We calculated the elastic constant C33 and linear thermal expansion coefficient at 300 K of 15 crystals that contain barium with PET-OMAD-S, using UPET, and collected the results in the table below. These calculations do not show whether all of these crystals can be made. Some of them exist only on paper.

| crystal | C33 (GPa) | linear thermal expansion at 300 K (×10⁻⁶/K) |
|---|---|---|
| Ba2HfO4 (I4/mmm) | 188 | 9 |
| BaHgO2 (R-3m) | 136 | 9 |
| BaZn2Si2 (I4/mmm) | 116 | 21 |
| BaMg2Si2 (I4/mmm) | 88 | 15 |
| BaRu2As2 (I4/mmm) | 77 | 11 |
| BaAgAs (P-6m2) | 70 | 17 |
| BaZnAsF (P4/nmm) | 68 | 18 |
| BaAlSiH (P3m1) | 61 | 13 |
| BaGaGeH (P3m1) | 57 | 20 |
| BaLiAs (P6_3/mmc) | 54 | 16 |
| BaICl (P4/nmm) | 48 | 29 |
| BaAgSb (P6_3/mmc) | 48 | 20 |
| BaZn (R-3m) | 47 | 22 |
| BaGaSnH (P3m1) | 44 | 17 |
| Ba2SbCl (R-3m) | 25 | 27 |

The elastic constant C33 mostly goes down as the linear thermal expansion coefficient at 300 K goes up. BaZn2Si2 and BaLiAs go against this. BaZn2Si2 has the larger linear thermal expansion coefficient at 300 K (21 ×10⁻⁶/K against 16 ×10⁻⁶/K), yet its elastic constant C33 is higher (116 GPa against 54 GPa).